Bromine-doped crystals that contain selenium: calculated maximum gap near the Fermi level, change in volume per atom and substitution energy

Calculated maximum gap near the Fermi level, change in volume per atom and substitution energy are given below for 7 bromine-doped crystals that contain selenium. All values were obtained with PBE+D3(BJ) using the unnamed code.

```
crystal      crystal structure                                                              defect  max. gap near the Fermi level (eV)  change in volume (%)  substitution energy (eV)
MoSeS                      R3m  Br-doped, −3% biaxial strain in the (0001) plane, cell of 36 atoms                                 0.8                  1.00                     1.512
Mo3TeSeS4                   Cm                                          Br-doped, cell of 45 atoms                                 0.7                  0.85                     1.662
WSeS                      C2/m                                          Br-doped, cell of 24 atoms                                 0.6                  0.70                     1.993
ZrSeS                     C2/m                                          Br-doped, cell of 36 atoms                                 0.5                  0.72                     0.009
GaSe                       R3m  Br-doped, +2% biaxial strain in the (0001) plane, cell of 28 atoms                                 0.4                  0.15                     0.973
Mo4TeSe4S3                  Cm                                          Br-doped, cell of 24 atoms                                 0.4                  0.00                     1.001
Zr2Sn2Se5S3                 Cm                                          Br-doped, cell of 24 atoms                                 0.3                  0.98                    -0.470
```

There is a broad tendency for the substitution energy and the maximum gap near the Fermi level to rise together, with some exceptions. The tendency does not hold for Br-doped WSeS and Br-doped MoSeS. Although Br-doped WSeS has a higher substitution energy (1.993 eV, against 1.512 eV for Br-doped MoSeS), its maximum gap near the Fermi level of 0.6 eV is smaller than the 0.8 eV of Br-doped MoSeS.

Among the 3 crystals that contain molybdenum, the substitution energy averages 1.392 eV. Among the remaining crystals it averages 0.626 eV. The highest substitution energy here belongs to Br-doped WSeS (1.993 eV), and the lowest to Br-doped Zr2Sn2Se5S3 (-0.470 eV). Only neutral defects are considered, and the pure elements serve as the source and sink of atoms for their energies.